Computed transverse speed of sound, lattice parameter a and density of crystals with the rock-salt structure that contain nitrogen

This table collects calculated transverse speed of sound, lattice parameter a and density for 11 crystals with the rock-salt structure that contain nitrogen. The method throughout is PET-OMat-S, and the program is UPET 0.3.1.

| crystal | transverse speed of sound (km/s) | a (Å) | density (g/cm³) |
|---|---|---|---|
| TiN | 5.36 | 4.2542 | 5.34 |
| TaN | 2.21 | 4.4188 | 15.01 |
| NbN | 2.94 | 4.4551 | 8.03 |
| ScN | 5.98 | 4.5181 | 4.25 |
| HfN | 3.14 | 4.5339 | 13.72 |
| ZrN | 4.23 | 4.5959 | 7.20 |
| LuN | 3.41 | 4.7538 | 11.68 |
| TmN | 3.53 | 4.8124 | 10.90 |
| HoN | 3.52 | 4.8755 | 10.26 |
| YN | 4.53 | 4.9040 | 5.80 |
| TbN | 3.56 | 4.9433 | 9.51 |

- Broadly, the transverse speed of sound moves against the density: a higher density mostly goes with a lower transverse speed of sound.
- Compare TmN with NbN: the density of TmN is higher (10.90 g/cm³ against 8.03 g/cm³), while its transverse speed of sound is higher (3.53 km/s against 2.94 km/s). This runs against the tendency.
- The transverse speed of sound falls at every step along TiN 5.36 km/s, ZrN 4.23 km/s, HfN 3.14 km/s. In this series one element is replaced by the next one down its group, and nothing else changes.